# Computed work function, mean nearest-neighbour distance and density of states near the Fermi level for films with (110) faces that contain tungsten

Here we look at 19 films with (110) faces that contain tungsten. For each one, the work function, mean nearest-neighbour distance and density of states near the Fermi level were computed with PBEsol, using the unnamed code, and the results are collected in the table.

| crystal | crystal structure | film | work function (eV) | mean nearest-neighbour distance (Å) | DOS within 0.2 eV of the Fermi level (states/eV per atom) |
|---|---|---|---|---|---|
| Ta5RuW4(110) | P4/mmm | 9.0 Å | 4.80 | 2.6907 | 0.8 |
| Ta10CuRuW8(110) | – | 9 Å, Cu at the surface | 4.82 | 2.6845 | 0.8 |
| Ta10NiRuW8(110) | – | 9 Å, Ni at the surface | 4.80 | 2.6717 | 0.8 |
| Ta10CoRuW8(110) | – | 9 Å, Co at the surface | 4.78 | 2.6699 | 0.8 |
| W6Mo(110) | C2/m | 13.0 Å | 4.63 | 2.6448 | 0.7 |
| Ta3WMo2(110) | P4/mmm | 4.5 Å | 4.65 | 2.6445 | 1.2 |
| Ta4WMo5(110) | P4/mmm | 4.5 Å | 4.62 | 2.6071 | 1.4 |
| Ta2RuW(110) | P4/mmm | 4.5 Å | 4.53 | 2.5759 | 1.1 |
| WSi2(110) | I4/mmm | 15.9 Å | 4.38 | 2.5476 | 0.4 |
| Al4CuW(110) | Cmme | 6.7 Å | 4.35 | 2.5321 | 0.6 |
| TiWSi2Ge2(110) | F222 | 8.2 Å | 4.29 | 2.5247 | 0.6 |
| Mn2Ni5W3(110) | – | 9 Å, Mn at the surface | 4.44 | 2.5214 | 1.0 |
| NiW(110) | P4/mmm | 7.5 Å | 4.50 | 2.5194 | 0.9 |
| Ni5Ru2W3(110) | – | 9 Å, Ru at the surface | 4.84 | 2.5069 | 1.1 |
| MnCo2Ni2Pt2W(110) | – | 8 Å, W at the surface | 5.27 | 2.4460 | 1.2 |
| WP2(110) | C2/m | 8.7 Å | 4.96 | 2.3653 | 0.5 |
| WMoN2(110) | Pmm2 | 7.0 Å | 3.89 | 2.0758 | 0.6 |
| W3SeO5(110) | – | 10 Å, Se at the surface | 4.56 | 2.0241 | 0.4 |
| W3SO5(110) | – | 10 Å, S at the surface | 4.81 | 2.0015 | 0.4 |

Of all the crystals listed, MnCo2Ni2Pt2W(110) has the largest work function and WMoN2(110) the smallest work function, with 5.27 eV and 3.89 eV. If you look for a link between density of states near the Fermi level and work function here, you will not find a clear one.